Crystals that contain tantalum: density and mean nearest-neighbour distance

Below you will find 15 crystals that contain tantalum, together with their density and mean nearest-neighbour distance. These numbers were calculated using VASP 6.6.1 and r2SCAN. The mean atomic mass in the table is not a result of the calculations. It follows directly from the chemical formula.

| crystal | density (g/cm³) | mean nearest-neighbour distance (Å) | mean atomic mass (u) |
|---|---|---|---|
| RbTaBr3 (P6_3/mmc) | 5.58 | 2.87 | 101.2 |
| TiTa (CsCl type) | 10.91 | 2.83 | 114.4 |
| Ta2Al (P4_2/mnm) | 12.67 | 2.66 | 129.6 |
| Ta3Cu4 (I4/mmm) | 13.13 | 2.60 | 113.9 |
| TaMoAs4 (Cm) | 9.08 | 2.59 | 96.1 |
| TaReTe2S2 (Imm2) | 8.22 | 2.51 | 114.4 |
| TaRe3Te4S4 (R3m) | 8.53 | 2.50 | 114.9 |
| ZrTaAlC (P-3m1) | 8.20 | 2.39 | 77.8 |
| Hf4Ta3C7 (C2/m) | 13.47 | 2.26 | 95.8 |
| Ta6WC7 (C2/m) | 14.54 | 2.21 | 96.7 |
| Ba2ScTaO6 (Fm-3m) | 7.01 | 2.20 | 59.7 |
| Ta2NbPC2 (Pm) | 10.13 | 2.20 | 85.0 |
| K2TaBiO6 (Fm-3m) | 6.90 | 2.17 | 56.4 |
| TaPb2BiO6 (Pmna) | 9.87 | 2.15 | 90.0 |
| KNaTaNbO6 (F-43m) | 5.72 | 2.15 | 43.2 |

There is a tendency here: the larger the mean nearest-neighbour distance, the higher the mean atomic mass. It does not hold for every pair. Compared with TaRe3Te4S4, RbTaBr3 has the larger mean nearest-neighbour distance (2.87 Å against 2.50 Å), yet its mean atomic mass of 101.2 u is lower than the 114.9 u of TaRe3Te4S4.